### Calculated minimum direct gap, density and mean nearest-neighbour distance for crystals that contain gallium

For 17 crystals that contain gallium, the minimum direct gap, density and mean nearest-neighbour distance were computed at the MS2 level with VASP 6.6.1. The table gives the results. Unlike the other columns, the mean atomic mass comes from the formula and not from the calculations.

```
crystal                minimum direct gap (eV)  mean atomic mass (u)  density (g/cm³)  mean nearest-neighbour distance (Å)
AlGaSbAs (Pmm2)                            0.7                  73.3             4.73                                 2.52
AlGaSbAs (I2_12_12_1)                      1.1                  73.3             4.75                                 2.51
AlGaSbAs (R3m)                             0.9                  73.3             4.74                                 2.51
Ga2SbP (P-4m2)                             0.4                  73.0             5.04                                 2.46
GaAlAs2 (P-4m2)                            1.6                  61.6             4.51                                 2.45
GaAlP2 (R3m)                               2.4                  39.7             3.25                                 2.36
GaBAs2 (P-4m2)                             1.0                  57.6             5.38                                 2.21
GaInCdO4 (R3m)                             0.9                  51.6             6.71                                 2.03
YGaN2 (R3m)                                1.3                  46.7             5.27                                 2.02
GaAgO2 (R-3m)                              2.0                  52.4             7.31                                 2.02
GaInN2 (R3m)                               0.2                  53.1             6.58                                 1.99
ScGaO3 (R3c)                               4.1                  32.5             5.05                                 1.95
GaN (wurtzite)                             2.1                  41.9             6.22                                 1.94
K2GaBO4 (F-43m)                            4.0                  27.8             3.45                                 1.93
ScAl2Ga2N5 (R3m)                           2.7                  30.8             4.45                                 1.93
Ga2O3 (R-3c)                               3.3                  37.5             6.47                                 1.92
GaAl3N4 (P-43m)                            3.7                  25.8             4.06                                 1.89
```

AlGaSbAs (Pmm2) reaches the largest mean nearest-neighbour distance in the table (2.52 Å), while GaAl3N4 has the smallest (1.89 Å). In most pairs of crystals, the one with the larger mean nearest-neighbour distance also has the higher mean atomic mass. GaAlP2 and GaInN2 go against this tendency. GaAlP2 has the larger mean nearest-neighbour distance (2.36 Å against 1.99 Å), yet its mean atomic mass, 39.7 u, is lower than that of GaInN2, 53.1 u.